Below are outward shift of the neighbours, maximum shift of a host atom and density of states near the Fermi level for 14 point defects in crystals that contain cobalt. The values were computed with PBE, using VASP.

<table>
<tr><th>crystal</th><th>crystal structure</th><th>defect</th><th>mean outward shift of neighbours (Å)</th><th>max. shift of a host atom (Å)</th><th>DOS within 0.4 eV of the Fermi level (states/eV per atom)</th></tr>
<tr><td>TaCoSb</td><td>half-Heusler</td><td>Co-on-Ta antisite, cell of 24 atoms</td><td>0.14</td><td>0.144</td><td>0.792</td></tr>
<tr><td>CoNi2Si6</td><td>P-3m1</td><td>Si-on-Ni antisite, cell of 36 atoms</td><td>0.10</td><td>0.104</td><td>0.277</td></tr>
<tr><td>Co9S8</td><td>Fm-3m</td><td>Co-on-S antisite (4-fold site), cell of 34 atoms</td><td>0.09</td><td>0.087</td><td>0.542</td></tr>
<tr><td>La2AlCo2As</td><td>P4mm</td><td>Al vacancy, cell of 23 atoms</td><td>0.08</td><td>0.146</td><td>0.939</td></tr>
<tr><td>CoPd</td><td>R-3m</td><td>Pd-on-Co antisite, cell of 32 atoms</td><td>0.05</td><td>0.057</td><td>1.236</td></tr>
<tr><td>NbAlCo2</td><td>P4/mmm</td><td>Al-on-Co antisite, cell of 32 atoms</td><td>0.05</td><td>0.127</td><td>0.723</td></tr>
<tr><td>TaNbCo4</td><td>F-43m</td><td>Ta-on-Co antisite, cell of 24 atoms</td><td>0.04</td><td>0.114</td><td>1.401</td></tr>
<tr><td>Co3NiSi8</td><td>Pm-3m</td><td>Ni-on-Si antisite, cell of 24 atoms</td><td>0.03</td><td>0.036</td><td>0.409</td></tr>
<tr><td>CoAgAs4</td><td>P2_1/c</td><td>Ag vacancy, cell of 23 atoms</td><td>0.02</td><td>1.237</td><td>0.385</td></tr>
<tr><td>CoRh</td><td>R-3m</td><td>Co vacancy, cell of 31 atoms</td><td>-0.01</td><td>0.028</td><td>1.462</td></tr>
<tr><td>TiCo6Mo</td><td>P-6m2</td><td>Co vacancy (site 1 of 2), cell of 23 atoms</td><td>-0.02</td><td>0.114</td><td>1.175</td></tr>
<tr><td>Ti2Al3Co3</td><td>P-4m2</td><td>Ti vacancy (next to 8 Al and 4 Co), cell of 31 atoms</td><td>-0.07</td><td>0.251</td><td>0.910</td></tr>
<tr><td>CoNiSi4</td><td>I4_1/amd</td><td>Co vacancy, cell of 23 atoms</td><td>-0.08</td><td>0.106</td><td>0.261</td></tr>
<tr><td>CoNiSi</td><td>half-Heusler</td><td>Ni vacancy, cell of 23 atoms</td><td>-0.35</td><td>0.725</td><td>1.068</td></tr>
</table>

The data show no clear dependence of maximum shift of a host atom on outward shift of the neighbours. Maximum shift of a host atom: maximum 1.237 Å (the Ag vacancy in CoAgAs4), minimum 0.028 Å (the Co vacancy in CoRh).